For 6 crystals of space group P4/mmm that contain bismuth, the density, volume per atom and formation energy listed here come from calculations with vdW-DF-C09, carried out in SIESTA. Unlike the other columns, the mean atomic mass needs no calculation of this kind, since it comes straight from the formula.

| crystal | density (g/cm³) | volume per atom (Å³) | mean atomic mass (u) | formation energy (eV/atom) |
|---|---|---|---|---|
| TiAl2Bi3O9 | 8.533 | 11.32 | 58.18 | -2.32 |
| NaTi2BiO6 | 6.043 | 11.64 | 42.37 | -2.67 |
| Li2BiSbS4 | 4.682 | 20.96 | 59.11 | -0.86 |
| LiBiS2 | 5.354 | 21.71 | 70.01 | -0.87 |
| LiBi | 7.568 | 23.69 | 107.96 | -0.41 |
| BaPd2Bi2 | 9.472 | 26.93 | 153.63 | -0.49 |

There is a general trend linking the two properties. Crystals whose mean atomic mass is higher mostly have a formation energy that is higher too. The trend does not always hold. LiBiS2 has a higher mean atomic mass than Li2BiSbS4 (70.01 u against 59.11 u), yet its formation energy is lower: -0.87 eV/atom compared with -0.86 eV/atom. The formation energy spans a range from -2.67 eV/atom for NaTi2BiO6 up to -0.41 eV/atom for LiBi. Close as TiAl2Bi3O9 and Li2BiSbS4 are in mean atomic mass (58.18 u and 59.11 u), they stand well apart in formation energy: -2.32 eV/atom for TiAl2Bi3O9, -0.86 eV/atom for Li2BiSbS4.